## Calculated maximum atomic spin moment and gap between filled and empty levels of point defects in crystals that contain tantalum

This table summarizes maximum atomic spin moment and gap between filled and empty levels of 12 point defects in crystals that contain tantalum, as computed at the LDA level with SIESTA. Crystal structures were relaxed beforehand with PBE.

```
crystal,crystal structure,defect,max. spin moment of an atom (μB),gap between filled and empty levels (eV)
LiTa2AgO6,R3,"Ag vacancy, cell of 39 atoms",0.1,0.000
TaNbO5,P2/m,"P-doped, cell of 28 atoms",0.6,0.000
ScTaSi2O8,I-4m2,"Ta vacancy, cell of 47 atoms",0.4,0.000
Y2TaNbO8,C2,"Nb-on-Y antisite (site 2 of 2), cell of 24 atoms",1.3,0.000
Li2TaNbO6,R3,"Li-on-Nb antisite, cell of 40 atoms",0.9,0.000
K3Ta2NbO9,P-3m1,"Ta vacancy, cell of 29 atoms",1.0,0.000
Ba2TaAlO6,P4/mmm,"Ta vacancy, cell of 39 atoms",0.6,0.000
TaNb2BiO10,Amm2,"Hf-doped, cell of 28 atoms",0.2,0.027
YTaO4,P2/c,"Y vacancy, cell of 23 atoms",0.5,0.050
Na2TaNbO6,C2,16.7% Hg,0.4,0.084
Ba2ScTaO6,P4/mmm,"H interstitial, cell of 31 atoms",0.6,0.172
Ta3NbO10,Pm,5% N,0.6,0.661
```

No clear relation between gap between filled and empty levels and maximum atomic spin moment is apparent in this table. With 1.3 μB, the maximum atomic spin moment of the Nb-on-Y antisite in Y2TaNbO8 is the largest in the set. At the other end, the Ag vacancy in LiTa2AgO6 has 0.1 μB.